### Formation energy and band gap of crystals that contain tin

The formation energy and band gap of 9 crystals that contain tin are shown below. They were computed with VASP 6.6.1 at the HSE06 level. Unlike the other values, the mean atomic mass follows directly from the formula.

```
crystal              formation energy (eV/atom)  mean atomic mass (u)  band gap (eV)
ZrSnO4 (I4_1/a)                         −2.6080                  45.7            5.1
SnO2 (Fd-3m)                            −1.4881                  50.2            3.7
ZrSn3O8 (Immm)                          −2.1806                  47.9            3.6
Li2CdSnS4 (I-42m)                       −0.9519                  46.7            3.1
Cu2HgSnS4 (I-42m)                       −0.3941                  71.8            0.8
CdCu2SnSe4 (I-4)                        −0.4983                  84.3            0.7
Ag2SnTe2Se (Cmc2_1)                     −0.2491                 111.4            0.6
SnPb3Te4 (Pm-3m)                        −0.4136                 156.3            0.4
Sn2PbS3 (P-3m1)                         −0.3962                  90.1            0.0
```

- The formation energy ranges from −2.6080 eV/atom for ZrSnO4 to −0.2491 eV/atom for Ag2SnTe2Se.
- The table shows a tendency. The larger the band gap, the lower the formation energy, in most cases.
- The tendency does not hold for Cu2HgSnS4 and SnPb3Te4. The band gap of Cu2HgSnS4 is larger: 0.8 eV against 0.4 eV. But its formation energy is higher: −0.3941 eV/atom against −0.4136 eV/atom.
- Averaged over the 3 crystals that contain oxygen, the formation energy is −2.0922 eV/atom. Averaged over the others, it is −0.4839 eV/atom.